This section looks at 8 point defects in crystals that contain silicon. For each of them, the change in volume per atom and distance to the site's neighbours were calculated with PET-OMAD-S, using UPET.

```
crystal	crystal structure	defect	change in volume (%)	mean distance to neighbours (Å)
Si3Ge3Sn2C2	Cm	B-doped, cell of 30 atoms	0.610	1.97
Pt2Si3	P6_3/mmc	As-doped, cell of 40 atoms	0.693	2.69
Si3GeC4	P3m1	N-doped, cell of 32 atoms	-0.547	1.93
SiGe5C6	P31m	B-doped, cell of 36 atoms	1.093	1.98
Pd2Pt2Si3Ge	Pm	16.7% Bi, −1.6% biaxial strain in the (001) plane	6.419	2.86
Si7Sn3	R3m	14.3% As	1.550	2.43
PdIrSi2	Pmn2_1	25% Zn	0.303	2.64
SiC	R3m	N-doped, cell of 40 atoms	-0.496	1.92
```

On the whole, the distance to the site's neighbours tends to be larger where the change in volume per atom is larger. An exception is B-doped SiGe5C6: its change in volume per atom is larger than that of PdIrSi2 with 25% Zn (1.093 % against 0.303 %), yet its distance to the site's neighbours is smaller (1.98 Å against 2.64 Å). Likewise, Si7Sn3 with 14.3% As does not follow the pattern when it is compared with As-doped Pt2Si3. With 1.550 % for Si7Sn3 with 14.3% As and 0.693 % for As-doped Pt2Si3, Si7Sn3 with 14.3% As has the larger change in volume per atom, but its distance to the site's neighbours is smaller (2.43 Å against 2.69 Å). The mean change in volume per atom is 0.165 % for the 4 crystals that contain carbon and 2.241 % for the others. Pd2Pt2Si3Ge with 16.7% Bi has the largest change in volume per atom in the table (6.419 %), while the smallest change in volume per atom belongs to N-doped Si3GeC4 (-0.547 %).